**Computed ionisation energy and band gap of films with (110) faces that contain chlorine**

This entry records ionisation energy and band gap of 10 films with (110) faces that contain chlorine. The values were calculated with PBEsol, using VASP.

```
crystal         crystal structure                    film  ionisation energy (eV)  band gap (eV)
Cu5I2Cl3(110)                   –   9 Å, I at the surface                     4.6          0.814
AgCl(110)               rock salt                  15.4 Å                     5.5          0.824
Cu5Br2Cl3(110)                  –  9 Å, Br at the surface                     5.1          1.073
NaAgCl2(110)               P4/mmm                   5.5 Å                     5.4          1.718
RbCl(110)               CsCl type                  13.7 Å                     5.5          4.336
CsCl(110)               rock salt                   9.7 Å                     5.5          4.348
NaLiCl2(110)                    –  7 Å, Na at the surface                     6.0          4.560
CsRbCl2(110)               P4/mmm                  13.5 Å                     5.8          4.605
RbK2Cl3(110)               I4/mmm                   6.3 Å                     6.1          4.892
LiCl(110)                       –  7 Å, Li at the surface                     6.8          5.171
```

Where the band gap was larger, the ionisation energy was mostly higher too. Against this tendency, NaAgCl2(110) had a larger band gap than AgCl(110) (1.718 eV and 0.824 eV) but a lower ionisation energy (5.4 eV and 5.5 eV). In ionisation energy, the table spanned 4.6 eV (Cu5I2Cl3(110)) to 6.8 eV (LiCl(110)).